# Crystals that contain platinum: density of states near the Fermi level and formation energy

Below are the calculated density of states near the Fermi level and formation energy of 20 crystals that contain platinum. The calculations used PBEsol as implemented in GPAW. The mean atomic mass in the table comes from the formula of each crystal rather than from the calculations.

```
crystal             DOS within 0.2 eV of the Fermi level (states/eV per atom)  formation energy (eV/atom)  mean atomic mass (u)
CoPdPt2Si4 (Pm)                                                         0.275                       -0.68                  83.5
CoCuPt (P6_3/mmc)                                                       1.241                        0.13                 105.9
FeCoPt2B2 (Fmm2)                                                        0.711                       -0.05                  87.8
CoPtB (Ima2)                                                            0.897                       -0.10                  88.3
NiPtGe (P6_3/mmc)                                                       0.626                       -0.31                 108.8
Fe3Ni2Pt (P3m1)                                                         0.832                       -0.01                  80.0
Cu3Pt2 (P-3m1)                                                          0.901                        0.16                 116.2
Cd3Pt3Ge2 (Pmm2)                                                        0.346                       -0.12                 133.5
La2Ag3Pt3 (Amm2)                                                        0.488                       -0.51                 148.3
Al4Pt2W3 (C222)                                                         0.713                       -0.08                 116.6
Co2NiPt (Pmmm)                                                          1.101                       -0.03                  92.9
Fe6CoPt (Amm2)                                                          0.646                       -0.02                  73.6
Al4Ni3Pt (R3)                                                           0.254                       -0.74                  59.9
Cu3Pt (Fm-3m)                                                           0.311                       -0.07                  96.4
Fe6PtGe (P4/mmm)                                                        0.824                       -0.08                  75.3
PdPtSn8 (C222)                                                          0.347                       -0.31                 125.1
MnCoPd3Pt3 (P-4m2)                                                      1.209                       -0.11                 127.3
Al3Pt (P4/mmm)                                                          0.323                       -0.46                  69.0
PdPtTe4 (P2/m)                                                          0.450                       -0.40                 135.3
Al6Co2Pt (Immm)                                                         0.595                       -0.46                  52.8
```

There is a general tendency for a higher density of states near the Fermi level to go with a higher formation energy. The tendency does not hold for MnCoPd3Pt3 and Fe6CoPt. Although the density of states near the Fermi level of MnCoPd3Pt3 is higher (1.209 states/eV per atom compared with 0.646 states/eV per atom), its formation energy of -0.11 eV/atom is lower than the -0.02 eV/atom of Fe6CoPt. The same kind of deviation appears for NiPtGe and Cu3Pt. With 0.626 states/eV per atom, NiPtGe has the higher density of states near the Fermi level of the two (against 0.311 states/eV per atom for Cu3Pt), and yet its formation energy of -0.31 eV/atom is lower than the value of -0.07 eV/atom for Cu3Pt. Among these crystals, Cu3Pt2 has the highest formation energy, 0.16 eV/atom, and Al4Ni3Pt has the lowest, -0.74 eV/atom.